I calculated the effective electron mass and band gap of 9 crystals that contain yttrium with AM05, using VASP 6.6.1, and the table lists the results. The structures used here had been relaxed beforehand with r2SCAN, not with the method of the calculations themselves. Unlike the other columns, the mean atomic mass comes from the formula and not from any calculation.

```
crystal,mean atomic mass (u),electron mass (mₑ),band gap (eV)
YSc4GaN6 (Cm),35.21,0.235,0.4
Y2CdP2Br2 (R3m),73.14,0.208,0.4
YSc4InN6 (Cm),38.97,0.273,0.5
YSc3In2N6 (Amm2),44.79,0.379,0.8
Y2MgP2Br2 (R3m),60.55,0.387,1.2
YTaO4 (P2_1/c),55.64,0.638,2.7
La2YAl3O9 (P-3m1),39.44,0.513,3.2
LuYO3 (C2/m),62.37,0.470,4.1
Y2O3 (P-3m1),45.16,0.789,4.1
```

Where one crystal has a larger effective electron mass than another, its band gap is usually larger too. The tendency does not hold for YTaO4 and LuYO3: with 0.638 mₑ the effective electron mass of YTaO4 is larger than the 0.470 mₑ of LuYO3, while the band gap of YTaO4, 2.7 eV, is smaller than that of LuYO3, 4.1 eV.